The table lists the minimum direct gap, surface energy and electron affinity of 10 films with (11-20) faces, calculated with PBE+D4 in CP2K 2026.2.

```
crystal           crystal structure    film  minimum direct gap (eV)  surface energy (J/m²)  electron affinity (eV)
CaCdF4(11-20)                  R-3m   3.8 Å                     4.24                    0.6                    3.33
KBrO3(11-20)                    R3m   5.9 Å                     4.21                    0.2                    2.37
Li4SeS(11-20)                  R-3m   6.2 Å                     2.91                    0.6                    2.39
ZnCdTe2(11-20)                 P3m1   4.5 Å                     2.63                    0.3                    2.97
AlGaInAs3(11-20)               P3m1   4.1 Å                     1.88                    0.7                    3.65
BP(11-20)                  wurtzite  11.2 Å                     1.62                    2.1                    4.58
B2SbAs(11-20)                   R3m   3.5 Å                     1.56                    1.2                    3.94
CdSe(11-20)                wurtzite  10.8 Å                     1.44                    0.4                    4.37
Cd2HgSeS2(11-20)               P3m1   8.4 Å                     1.27                    0.4                    4.43
GaInSbN(11-20)                 P3m1   7.8 Å                     0.36                    0.4                    4.30
```

As a tendency, the electron affinity decreases as the minimum direct gap increases, so crystals with a larger minimum direct gap mostly show a smaller electron affinity. An exception is BP(11-20), whose minimum direct gap of 1.62 eV is larger than that of GaInSbN(11-20) (0.36 eV), while its electron affinity, 4.58 eV, is larger than that of GaInSbN(11-20), 4.30 eV. Although CaCdF4(11-20) and KBrO3(11-20) are close in minimum direct gap (4.24 eV against 4.21 eV), their electron affinities are clearly apart: 3.33 eV for CaCdF4(11-20) and 2.37 eV for KBrO3(11-20). CaCdF4(11-20) has the largest minimum direct gap in the table, 4.24 eV, and GaInSbN(11-20) has the smallest, 0.36 eV.